**Crystals with the wurtzite structure: lattice parameter c and elastic constant C11**

The table below lists 9 crystals with the wurtzite structure with their lattice parameter c and elastic constant C11, all calculated with LDA in SIESTA.

| crystal | c (Å) | C11 (GPa) |
|---|---|---|
| BN | 4.1867 | 1005.1 |
| AlN | 4.9512 | 391.8 |
| GaN | 5.1630 | 356.9 |
| InN | 5.6961 | 209.8 |
| AgH | 5.0118 | 150.0 |
| HgS | 6.5178 | 115.2 |
| CdTe | 7.4586 | 65.3 |
| MgTe | 7.3726 | 56.0 |
| AgI | 7.3984 | 47.9 |

Crystals with a larger lattice parameter c tend to have a lower elastic constant C11, though not in every case. One exception is GaN compared with AgH: GaN has the larger lattice parameter c of the two (5.1630 Å against 5.0118 Å), yet its elastic constant C11 is higher (356.9 GPa against 150.0 GPa). The highest elastic constant C11 in the table belongs to BN (1005.1 GPa), and the lowest to AgI (47.9 GPa).